Crystals that contain indium: volume per atom and formation energy

We report the volume per atom and formation energy of 7 crystals that contain indium, calculated at the MACE-MPA-0 level with MACE. Mean atomic masses follow directly from the chemical formulae and were not computed.

```
crystal,structure,volume per atom (Å³),mean atomic mass (u),formation energy (eV/atom)
AlIn2Cu3O6,P-3m1,12.96,45.27,-1.50
AlGa3In2N6,P31m,12.79,45.82,-0.47
Ga3InN4,P3m1,12.67,47.50,-0.34
YSc2InN4,P4/mmm,12.80,43.71,-1.27
GdSc4In3O12,P3m1,12.26,43.68,-2.79
Al3Ga4InSb8,P1,30.54,90.55,-0.16
InHO2,Pmn2_1,10.44,36.96,-1.56
```

Crystals with a higher formation energy tend to have a higher mean atomic mass as well. For YSc2InN4 and AlIn2Cu3O6, the trend is reversed: −1.27 eV/atom against −1.50 eV/atom in formation energy, but 43.71 u against 45.27 u in mean atomic mass, so the mean atomic mass of YSc2InN4 is lower. Among all entries, Al3Ga4InSb8 has the highest formation energy at −0.16 eV/atom, while GdSc4In3O12 has the lowest at −2.79 eV/atom.